Consider the 8 crystals of space group P6_3/mcm in the table below, whose mean nearest-neighbour distance, formation energy and density have been obtained from r2SCAN calculations run in VASP 6.6.1. The mean atomic mass is simply obtained from the formula of each crystal, not from the calculations.

```
crystal,mean nearest-neighbour distance (Å),mean atomic mass (u),formation energy (eV/atom),density (g/cm³)
Nb5N6,2.1493,49.9,-1.338,7.45
La5Sn3Cl,3.2302,120.7,-1.227,6.42
Nb5P6,2.5057,59.1,-0.758,5.77
La5Pb3,3.3333,164.5,-0.758,7.68
Li2CS3,2.0207,20.3,-0.643,2.12
Nb5As6,2.5982,83.1,-0.487,7.31
Li2Se3C,2.1633,43.8,-0.405,3.86
Zr5CdPb3,2.9661,132.2,-0.361,9.65
```

Broadly speaking, the crystals with a higher mean atomic mass are also those with a larger mean nearest-neighbour distance, though the link is a tendency rather than a rule. One exception is Nb5N6 compared with Li2Se3C. Its mean atomic mass of 49.9 u exceeds the 43.8 u of Li2Se3C, while its mean nearest-neighbour distance of 2.1493 Å is smaller than the 2.1633 Å of Li2Se3C. Consider Nb5N6 2.1493 Å, Nb5P6 2.5057 Å, Nb5As6 2.5982 Å. Here one element moves down its group while the rest stays the same, and the mean nearest-neighbour distance grows with every step.